## Table of mean nearest-neighbour distance and formation energy for crystals of space group Pmmm that contain tin

This table holds calculated mean nearest-neighbour distance and formation energy for 8 crystals of space group Pmmm that contain tin. The method is r2SCAN, and the program is VASP.

```
crystal    mean nearest-neighbour distance (Å)  formation energy (eV/atom)
Hf2SiSnO8                                 1.95                     −2.9746
Hf2GeSnO8                                 1.97                     −2.8317
ZnSnS2                                    2.62                     −0.4657
CoCuAgSn                                  2.65                      0.2642
Ge3SnS4                                   2.71                     −0.1869
Ge3SnSe4                                  2.83                     −0.1886
Sn4TeSe2S                                 2.97                     −0.3466
Ge3SnTe4                                  3.00                     −0.0483
```

Crystals with a higher formation energy mostly have a larger mean nearest-neighbour distance too. Sn4TeSe2S and CoCuAgSn are one counterexample. The formation energy of CoCuAgSn (0.2642 eV/atom) is higher than that of Sn4TeSe2S (−0.3466 eV/atom), but the mean nearest-neighbour distance of CoCuAgSn (2.65 Å) is smaller than that of Sn4TeSe2S (2.97 Å).

Whether all of these crystals can be made is not something these calculations show. Some are known only on paper.